On the change in volume per atom and maximum gap near the Fermi level of point defects in crystals that contain sulfur

The 21 point defects in crystals that contain sulfur in the following table are characterised by their change in volume per atom and maximum gap near the Fermi level, each value being the result of a calculation with r2SCAN in the unnamed code.

| crystal | crystal structure | defect | change in volume (%) | max. gap near the Fermi level (eV) |
|---|---|---|---|---|
| Ga2S3 | P6_1 | Pb-doped, cell of 30 atoms | 4.47 | 1.6 |
| Mg2Zn4Te3S3 | Cm | In-doped, cell of 36 atoms | 2.41 | 1.3 |
| In2SeS2 | I4_1md | Po-doped, cell of 40 atoms | 2.15 | 1.9 |
| Zn5HgSeS5 | P3m1 | Cl-doped, cell of 48 atoms | 1.49 | 1.0 |
| Ba4Se3S5 | P1 | Sb-doped, cell of 36 atoms | 1.35 | 0.6 |
| AgGaS2 | I-42d | As-doped, cell of 32 atoms | 0.82 | 0.9 |
| ZnAg2SiS4 | Pc | As-doped, cell of 32 atoms | 0.79 | 1.4 |
| ZnHgS2 | P3m1 | As-doped, cell of 36 atoms | 0.56 | 0.3 |
| ZnHgSiS4 | I-4 | Ge-doped, cell of 56 atoms | 0.32 | 2.2 |
| Cu2ZnSnS4 | I-42m | Hf-doped, cell of 32 atoms | −0.11 | 0.6 |
| Zn3Cd2Se4S | R3m | Ga-doped, cell of 40 atoms | −0.23 | 1.0 |
| MgPb5Se4S2 | C2/m | In-doped, cell of 48 atoms | −0.51 | 0.6 |
| Ag3SO4F | P-43m | Na-doped, cell of 36 atoms | −0.71 | 1.3 |
| InS | Pnnm | 6.25% Pb | −0.83 | 0.7 |
| Zn2CdHgS4 | P3m1 | Cu-doped, cell of 32 atoms | −0.92 | 1.1 |
| SnS | Pnma | Ge-doped, cell of 32 atoms | −1.06 | 0.5 |
| CuSbS2 | Pnma | Hf-doped, cell of 32 atoms | −1.93 | 0.4 |
| BeAg2SiS4 | I-4 | B-doped, cell of 40 atoms | −2.16 | 2.7 |
| Mg2CdSeS2 | Cmc2_1 | Be-doped, cell of 36 atoms | −2.34 | 2.9 |
| In2Ag2Se3S | C2 | O-doped, cell of 32 atoms | −2.96 | 0.4 |
| Zn6TeSe3S2 | P2 | N-doped, cell of 24 atoms | −5.30 | 0.8 |

The largest change in volume per atom in the table belongs to Pb-doped Ga2S3 and the smallest to N-doped Zn6TeSe3S2, the two values being 4.47 % and −5.30 %. As far as this set of crystals is concerned, the maximum gap near the Fermi level gives no clear indication of the change in volume per atom.